Below you'll find effective electron mass and minimum direct gap for 13 crystals of three elements. These are calculated values. I used GPAW with local orbitals with LDA. The structures were relaxed first, with rev-vdW-DF2. These calculations used them as they were. The mean atomic mass isn't a calculated result. It follows from the formula.

| crystal | structure | electron mass (mₑ) | minimum direct gap (eV) | mean atomic mass (u) |
|---|---|---|---|---|
| CaZnBr4 | P2/m | 0.37 | 2.66 | 71 |
| ZnGeO2 | P4mm | 1.06 | 2.04 | 43 |
| CdGeO2 | Pnma | 0.76 | 1.97 | 54 |
| BiIO | P4/nmm | 0.25 | 1.70 | 117 |
| W3MoS8 | P-6m2 | 0.58 | 1.46 | 75 |
| MgGeO2 | Pnma | 0.56 | 1.25 | 32 |
| MoTeSe | P6_3mc | 0.53 | 1.21 | 101 |
| Y2Ge2Te5 | P-3m1 | 0.17 | 0.91 | 107 |
| WMoTe4 | P-6m2 | 0.48 | 0.89 | 132 |
| Sc2Ge2Se5 | P-3m1 | 0.23 | 0.76 | 70 |
| Sn4TeSe3 | Pm | 0.20 | 0.67 | 105 |
| Ge4TeSe3 | Cmc2_1 | 0.20 | 0.64 | 82 |
| B2PN | P-6m2 | 0.12 | 0.49 | 17 |

B2PN has the smallest effective electron mass here, 0.12 mₑ. At the other end is ZnGeO2, with 1.06 mₑ. There is a rough trend. A larger effective electron mass mostly comes with a larger minimum direct gap. It doesn't hold for every pair. W3MoS8 has an effective electron mass of 0.58 mₑ and CaZnBr4 one of 0.37 mₑ. Still, the minimum direct gap of W3MoS8 (1.46 eV) is smaller than that of CaZnBr4 (2.66 eV). Group the crystals by whether they contain oxygen. The 4 that do have a mean effective electron mass of 0.66 mₑ. The others come to 0.32 mₑ.